### Elastic constant C12 and minimum optical phonon frequency for a set of crystals of space group Pm-3m that contain lead

This table summarizes elastic constant C12 and minimum optical phonon frequency of 10 crystals of space group Pm-3m that contain lead, as computed at the PBEsol level with VASP.

```
crystal  C12 (GPa)  min. optical phonon at Γ (cm⁻¹)
Co3PbN      122.00                              127
Hf3PbB       61.59                               97
Ti3PbB       57.92                              134
Sc3PbC       42.61                              126
Lu3PbC       36.26                               87
Y3PbC        34.68                               90
Sc3PbB       27.73                              110
Ba3PbS4      16.63                             -109
Sc3GaPb       7.84                               61
Sc3AlPb       2.47                               25
```

Among all entries, Ti3PbB has the highest minimum optical phonon frequency at 134 cm⁻¹, while Ba3PbS4 has the lowest at -109 cm⁻¹. Where the elastic constant C12 is higher, the minimum optical phonon frequency is usually higher too. This does not hold for Hf3PbB and Sc3PbC: Hf3PbB has the higher elastic constant C12 (61.59 GPa against 42.61 GPa), but its minimum optical phonon frequency is lower (97 cm⁻¹ against 126 cm⁻¹).

Imaginary phonon frequencies appear in the table with a negative sign, and they mark the structure as not stable in this form.